Films with (010) faces: computed ionisation energy, surface energy, mean nearest-neighbour distance and minimum direct gap

For 11 films with (010) faces, the ionisation energy, surface energy, mean nearest-neighbour distance and minimum direct gap were obtained from PBEsol calculations carried out in Quantum ESPRESSO 7.5, and the results are compiled below.

```
crystal,crystal structure,film,ionisation energy (eV),surface energy (J/m²),mean nearest-neighbour distance (Å),minimum direct gap (eV)
HfSiO4(010),Cmmm,9.8 Å,6.80,1.524,1.854,1.155
LaYSc2O6(010),Cm,5.2 Å,4.38,1.305,2.030,2.982
LaY3O6(010),Cm,3.7 Å,4.67,1.116,2.147,2.977
Y2AlGaN4(010),Cm,5.2 Å,3.73,1.099,1.953,1.258
KY2AgO4(010),C2/m,3.4 Å,3.84,0.875,2.139,2.232
ZnCdO2(010),Cm,6.8 Å,5.97,0.852,1.967,0.922
Nb2O5(010),Pmmn,6.4 Å,5.82,0.748,1.870,2.844
AlIn2P3(010),Imm2,12.2 Å,5.29,0.710,2.421,1.521
AlIn5As6(010),Cm,19.2 Å,4.91,0.555,2.559,0.518
Ge2Sb2Te5(010),Cm,6.0 Å,4.37,0.182,2.736,0.527
CsPbBr3(010),Pnma,9.1 Å,5.91,0.179,2.959,3.189
```

Within this table, the surface energy shows no systematic dependence on the minimum direct gap. The mean minimum direct gap is 1.099 eV for the 3 members that contain aluminium and 2.103 eV for the remainder of the set.